**Density of states near the Fermi level, band gap and mean nearest-neighbour distance of films that contain hafnium: calculated values**

The values in the table are the density of states near the Fermi level, band gap and mean nearest-neighbour distance of 9 films that contain hafnium, each calculated with PBE in SIESTA 5.4.2.

| crystal | crystal structure | film | DOS within 0.2 eV of the Fermi level (states/eV per atom) | band gap (eV) | mean nearest-neighbour distance (Å) |
|---|---|---|---|---|---|
| Hf2CoNiSi2(110) | – | 8 Å, Ni at the surface | 0.79 | 0.000 | 2.4009 |
| HfTi3N4(010) | C2/m | 7.7 Å | 0.54 | 0.000 | 2.0448 |
| Hf2Fe3Co5(110) | – | 10 Å, Hf at the surface | 0.58 | 0.000 | 2.4363 |
| ZrHf(10-10) | R-3m | 5.4 Å | 1.39 | 0.000 | 2.9751 |
| Hf2TiCN2(10-10) | P-3m1 | 11.0 Å | 0.36 | 0.000 | 2.1220 |
| Zr3Hf(0001) | P6_3/mmc | 5.1 Å | 1.68 | 0.000 | 2.9326 |
| Hf2CoPtSi2(110) | – | 8 Å, Pt at the surface | 0.70 | 0.000 | 2.4294 |
| HfCo2Si2(100) | I4/mmm | 7.4 Å | 1.00 | 0.000 | 2.3459 |
| ZrHfN2(110) | P4/mmm | 6.9 Å | 0.33 | 0.000 | 2.2254 |

Crystals with a higher density of states near the Fermi level mostly had a larger mean nearest-neighbour distance as well. A counterexample came from HfCo2Si2(100) and Hf2Fe3Co5(110): with 1.00 states/eV per atom the density of states near the Fermi level of HfCo2Si2(100) was higher than the 0.58 states/eV per atom of Hf2Fe3Co5(110), but its mean nearest-neighbour distance of 2.3459 Å was smaller than 2.4363 Å. The largest mean nearest-neighbour distance belonged to ZrHf(10-10) (2.9751 Å), the smallest to HfTi3N4(010) (2.0448 Å).